For 9 sheets that contain cadmium, the minimum direct gap and effective electron mass were calculated with PBEsol using GPAW. The results are given in the table.

| crystal | minimum direct gap (eV) | electron mass (mₑ) |
|---|---|---|
| CdBiSe2Cl | 0.8 | 0.165 |
| CdBiS2Cl | 1.2 | 0.203 |
| CdSnTe2 | 1.3 | 0.300 |
| CdBr2 | 3.3 | 0.352 |
| CdSnS2 | 2.1 | 0.359 |
| Cd3ICl5 | 3.5 | 0.435 |
| CdH2O2 | 2.2 | 0.441 |
| CdPbBr4 | 3.4 | 0.533 |
| CdF2 | 3.8 | 0.550 |

With some exceptions, the crystals with a larger minimum direct gap are also those with a larger effective electron mass. One deviation concerns CdBr2 and CdSnS2: with 3.3 eV against 2.1 eV, CdBr2 has the larger minimum direct gap, yet its effective electron mass, 0.352 mₑ, is smaller than the 0.359 mₑ of CdSnS2. CdF2 has the largest minimum direct gap of all entries, 3.8 eV, while CdBiSe2Cl has the smallest minimum direct gap, 0.8 eV.